# Point defects in crystals that contain fluorine: maximum atomic spin moment and gap between filled and empty levels

Calculations with HSE06@PBE in GPAW gave the maximum atomic spin moment and gap between filled and empty levels of 12 point defects in crystals that contain fluorine. The table shows the results. The crystal structures had been relaxed with PBE before these calculations.

| crystal | crystal structure | defect | max. spin moment of an atom (μB) | gap between filled and empty levels (eV) |
|---|---|---|---|---|
| BaF2 | fluorite | F vacancy, cell of 23 atoms | 0.0 | 0.974 |
| RbMgF3 | cubic perovskite | F vacancy, cell of 34 atoms | 0.0 | 1.523 |
| CaAlF5 | C2/c | F vacancy (site 1 of 3), cell of 27 atoms | 0.1 | 1.857 |
| MgZnF4 | Cmmm | H interstitial, −2% biaxial strain in the (001) plane, cell of 25 atoms | 0.2 | 3.275 |
| CsTlSnF6 | P3m1 | F vacancy (1-fold site), cell of 26 atoms | 0.3 | 1.858 |
| Ca3PbF8 | Pm-3m | O-doped, cell of 24 atoms | 0.3 | 1.856 |
| SrCaF4 | P4/mmm | Bi-doped, cell of 24 atoms | 0.3 | 1.763 |
| NaBiF4 | R-3m | O-doped, cell of 24 atoms | 0.3 | 2.538 |
| BeF2 | P3_121 | Be vacancy, cell of 26 atoms | 0.4 | 2.656 |
| RbBiF6 | R-3 | F interstitial, +2% biaxial strain in the (0001) plane, cell of 25 atoms | 0.4 | 3.560 |
| KNaBr2F8 | I422 | Li interstitial, cell of 25 atoms | 0.4 | 2.448 |
| NaYF4 | R-3m | 25% O | 0.5 | 2.920 |

Of all crystals here, the F interstitial in RbBiF6 has the largest gap between filled and empty levels, with 3.560 eV. At the other end is the F vacancy in BaF2, with 0.974 eV. Crystals with a larger gap between filled and empty levels mostly have a larger maximum atomic spin moment as well. An exception is the H interstitial in MgZnF4. Its gap between filled and empty levels of 3.275 eV is larger than the 2.448 eV of the Li interstitial in KNaBr2F8. Its maximum atomic spin moment of 0.2 μB is smaller than the 0.4 μB of the Li interstitial in KNaBr2F8.